# Crystals that contain oxygen: calculated elastic constant C11 and elastic constant C33

Using PBE calculations run in VASP 6.6.1, the elastic constant C11 and elastic constant C33 were determined for 13 crystals that contain oxygen. The results are shown below.

| crystal | structure | C11 (GPa) | C33 (GPa) |
|---|---|---|---|
| Mg2ZrSnO6 | P4/mmm | 244.8 | 301.43 |
| KLaZr2O6 | P4/mmm | 286.6 | 321.17 |
| Lu2AlGaO6 | R3 | 319.5 | 179.76 |
| SiSb2O7 | P6_3/m | 74.0 | 109.57 |
| MgZnSi2O6 | R3 | 410.4 | 301.91 |
| MgBe3O4 | P3m1 | 296.4 | 397.26 |
| LiInAg6O4 | R-3m | 68.1 | 63.44 |
| HgWTeO6 | P-42_1m | 100.0 | 39.80 |
| NaLaO2 | I4_1/amd | 147.4 | 82.65 |
| CdO | P6_3mc | 121.8 | 126.94 |
| MgZrO3 | R-3 | 274.1 | 216.12 |
| ZrO2 | P4_2/mnm | 240.7 | 435.31 |
| Ca4BiAsO | I4mm | 98.7 | 80.08 |

- The elastic constant C33 ranges from 39.80 GPa for HgWTeO6 to 435.31 GPa for ZrO2.
- In these crystals, a higher elastic constant C33 generally goes along with a higher elastic constant C11.
- The trend does not hold for every pair. For ZrO2 the elastic constant C33 is 435.31 GPa, higher than the 179.76 GPa of Lu2AlGaO6, but the elastic constant C11 of ZrO2 is 240.7 GPa, which is lower than the 319.5 GPa found for Lu2AlGaO6.
- For the 4 crystals that contain zirconium, the elastic constant C33 averages 318.51 GPa. The remaining entries average 153.49 GPa.